For 13 crystals that contain manganese, the net spin moments per atom were calculated with LDA in CP2K. The results follow. Prior to the calculations, each structure was relaxed using PBEsol. The mean atomic mass is not a computed result. It follows from the chemical formula.

\begin{tabular}{lrrr}
\hline
crystal & structure & mean atomic mass (u) & net moment per atom (μB) \\
\hline
MnTe & R-3m & 91.27 & 0.00 \\
CaMn2Sb2 & P-3m1 & 78.69 & 1.41 \\
Mn3Sn & P6\_3/mmc & 70.88 & 1.31 \\
MnCdSeS & Cm & 69.59 & 0.00 \\
MnTl4SnF12 & R-3m & 67.73 & 0.17 \\
MnCrAs2 & Pmc2\_1 & 64.19 & 0.78 \\
MnCdS2 & Cm & 57.87 & 0.00 \\
MnPbO4 & Cmmm & 54.36 & 0.50 \\
MnCoP & Pnma & 48.28 & 0.99 \\
Mn2ZnS3 & Immm & 45.24 & 1.48 \\
MnS & NiAs type & 43.50 & 0.00 \\
Ti2MnSnO6 & R3 & 36.54 & 0.50 \\
MnO & R-3m & 35.47 & 0.00 \\
\hline
\end{tabular}

Sorting by mean atomic mass gives no consistent order in net spin moment per atom. Mn3Sn and MnCdSeS have nearly the same mean atomic mass, 70.88 u and 69.59 u, but clearly different net spin moments per atom, 1.31 μB and 0.00 μB.